Calculated defect formation energy, outward shift of the neighbours and maximum shift of a host atom of zinc vacancies

Below are 9 zinc vacancies. For each one, unnamed-code calculations at the PBEsol level give the defect formation energy, outward shift of the neighbours and maximum shift of a host atom shown.

\begin{tabular}{lrrrrr}
\hline
crystal & crystal structure & defect & defect formation energy (eV) & mean outward shift of neighbours (Å) & max. shift of a host atom (Å) \\
\hline
ZnCd3S4 & P-43m & Zn vacancy, cell of 31 atoms & 4.27 & 0.0 & 0.064 \\
Zn2BiSbO6 & R-3 & Zn vacancy, cell of 39 atoms & 4.41 & 0.2 & 0.316 \\
ScZnAlO4 & R3m & Zn vacancy, cell of 27 atoms & 5.94 & 0.2 & 0.158 \\
ZnHgSeS & R3m & Zn vacancy (next to 4 S), cell of 47 atoms & 3.10 & 0.0 & 0.295 \\
ThZn4 & I4/mmm & Zn vacancy (5-fold site), −1.5\% biaxial strain in the (001) plane, cell of 24 atoms & 1.08 & -0.3 & 0.355 \\
ZnGeSb2 & I-42d & Zn vacancy, cell of 31 atoms & 1.05 & -0.3 & 0.356 \\
ZnHg2Te3 & Cm & Zn vacancy (site 2 of 2), cell of 23 atoms & 1.77 & -0.2 & 0.218 \\
ZnCdO2 & Pmn2\_1 & Zn vacancy, cell of 31 atoms & 5.66 & 0.2 & 0.316 \\
Sr3Zn4Sb4 & Immm & Zn vacancy, cell of 32 atoms & -0.53 & 0.0 & 0.485 \\
\hline
\end{tabular}

The maximum shift of a host atom is largest for the Zn vacancy in Sr3Zn4Sb4, at 0.485 Å, and smallest for the Zn vacancy in ZnCd3S4, at 0.064 Å. You can see a tendency for the defect formation energy to be lower where the maximum shift of a host atom is larger. The tendency breaks for the Zn vacancy in Zn2BiSbO6 and the Zn vacancy in ZnHg2Te3. With 0.316 Å against 0.218 Å, the maximum shift of a host atom of the Zn vacancy in Zn2BiSbO6 is larger, yet its defect formation energy (4.41 eV) is higher than that of the Zn vacancy in ZnHg2Te3 (1.77 eV). The Zn vacancy in ZnCdO2 likewise departs from the pattern when you set it beside the Zn vacancy in ZnCd3S4. Its maximum shift of a host atom is larger (0.316 Å versus 0.064 Å), but its defect formation energy is higher, with 5.66 eV against 4.27 eV. Averaged over the 3 crystals that contain antimony, the maximum shift of a host atom comes to 0.386 Å. The other crystals give a mean of 0.234 Å.

The defect energies assume neutral defects and atoms exchanged with the pure elements.